This table covers 12 crystals that contain cobalt. It gives their net spin moments per atom, calculated with PW91. The program was VASP. Structures: relaxed first with PBEsol, a separate method. The mean atomic mass is not a calculated result. It follows from the formula.

| crystal | structure | net moment per atom (μB) | mean atomic mass (u) |
|---|---|---|---|
| CaCoNiP2 | I-4m2 | 0.1 | 43.93 |
| CoRh2O4 | spinel | 0.0 | 46.96 |
| FeCo2Si | Heusler | 1.3 | 50.45 |
| Fe7Co4Ni3 | P4/mmm | 1.9 | 57.34 |
| V2FeCoNi6Pd6 | I-42m | 0.5 | 75.46 |
| VCoNi3Pd3 | P-4m2 | 0.4 | 75.65 |
| CoCuAg | P3m1 | 0.5 | 76.78 |
| VCo4W3P4 | Pm | 0.0 | 80.17 |
| MnCo4W3P4 | Pm | 0.2 | 80.51 |
| MnGa3Co3Pb | R3 | 0.6 | 81.01 |
| Co3Ag3Sb2 | P4mm | 0.4 | 92.99 |
| Co3Au3Sb2 | P4mm | 0.4 | 126.40 |

There is no clear link between the mean atomic mass and the net spin moment per atom in these data.

These calculations do not show whether all of these crystals can be made. Some exist only on paper.